Band gap and volume per atom across crystals of space group Pm that contain oxygen

The following table collects calculated values of the band gap and volume per atom for 8 crystals of space group Pm that contain oxygen. Each value was obtained with r2SCAN, as implemented in the unnamed code.

| crystal | band gap (eV) | volume per atom (Å³) |
|---|---|---|
| BaZnSeO | 1.340 | 22.608 |
| Sr2SeSO6 | 4.338 | 14.718 |
| Ta2NbPO10 | 2.144 | 12.977 |
| TaSbO5 | 2.074 | 13.651 |
| BaCdSeO | 0.741 | 24.104 |
| ScAl2InCd2O8 | 2.136 | 12.024 |
| ZrTi2Pb3O9 | 2.442 | 13.550 |
| Bi4IBr3O4 | 2.580 | 23.451 |

The volume per atom ranges from 12.024 Å³ for ScAl2InCd2O8 to 24.104 Å³ for BaCdSeO. There is no discernible relation between the band gap and the volume per atom in these data. Among the 3 entries that contain selenium, the mean volume per atom is 20.477 Å³. Among the other entries, it is 15.131 Å³.